**Table of Poisson's ratio and maximum zone-centre phonon frequency without LO shift for crystals of space group P-3m1**

This table holds 7 crystals of space group P-3m1. Each row gives the Poisson's ratio and maximum zone-centre phonon frequency without LO shift, calculated with PBEsol in GPAW 26.7.0.

\begin{tabular}{lrr}
\hline
crystal & Poisson's ratio & max. phonon at Γ, no LO shift (cm⁻¹) \\
\hline
ZrPb2O6 & 0.32 & 513.84 \\
LiIrS2 & 0.27 & 354.46 \\
BaMg2As2 & 0.21 & 265.88 \\
Ca2MgTe3 & 0.25 & 244.55 \\
Ba2SnS3 & 0.28 & 236.16 \\
Ge3Se2S & 0.20 & 228.51 \\
Cd3Pd2 & 0.39 & 186.40 \\
\hline
\end{tabular}

We find no clear link between the maximum zone-centre phonon frequency without LO shift and the Poisson's ratio in these crystals. Ge3Se2S shows the lowest Poisson's ratio, 0.20. Cd3Pd2 shows the highest, 0.39.